### Table of band gap and electron affinity for films with (100) faces that contain selenium

Here we give the band gap and electron affinity of 11 films with (100) faces that contain selenium. The values come from r2SCAN calculations in the unnamed code.

```
crystal           crystal structure                     film  band gap (eV)  electron affinity (eV)
Zn4CdTe4Se(100)                Imm2                    4.3 Å            2.7                     3.0
Mg2CdSeS2(100)               Cmc2_1                    6.2 Å            3.2                     3.1
MgSn2Pb2Se5(100)               Imm2                    8.3 Å            1.3                     3.3
ZnCd4Te4Se(100)               I-4m2                    4.5 Å            2.2                     3.4
Zn5TeSe2S2(100)                Imm2                    8.0 Å            2.0                     3.5
Zn3Hg2Se5(100)                 Imm2                    6.2 Å            1.7                     4.1
In2CuAsSe2(100)               I-4m2                    4.2 Å            0.7                     4.1
Cu2GeSe2S(100)               Cmc2_1                   17.3 Å            0.5                     4.4
Cd2SeS(100)                  P4/nmm                    8.0 Å            1.1                     4.5
Hf2Ti2SeO7(100)                   –  12 Å, Se at the surface            1.5                     4.7
Mg2ZnCdSe4(100)               I-42m                    5.9 Å            1.2                     5.0
```

The electron affinity and the band gap tend to move in opposite ways. A larger electron affinity usually comes with a smaller band gap. Compare Hf2Ti2SeO7(100) and In2CuAsSe2(100): electron affinity 4.7 eV and 4.1 eV, band gap 1.5 eV and 0.7 eV. Here the crystal with the larger electron affinity has the larger band gap, against the trend. A further case does not fit either. For Mg2ZnCdSe4(100) the electron affinity is 5.0 eV, and for Cu2GeSe2S(100) it is 4.4 eV. The electron affinity of Mg2ZnCdSe4(100) is therefore larger. Its band gap, however, is larger: 1.2 eV for Mg2ZnCdSe4(100) and 0.5 eV for Cu2GeSe2S(100).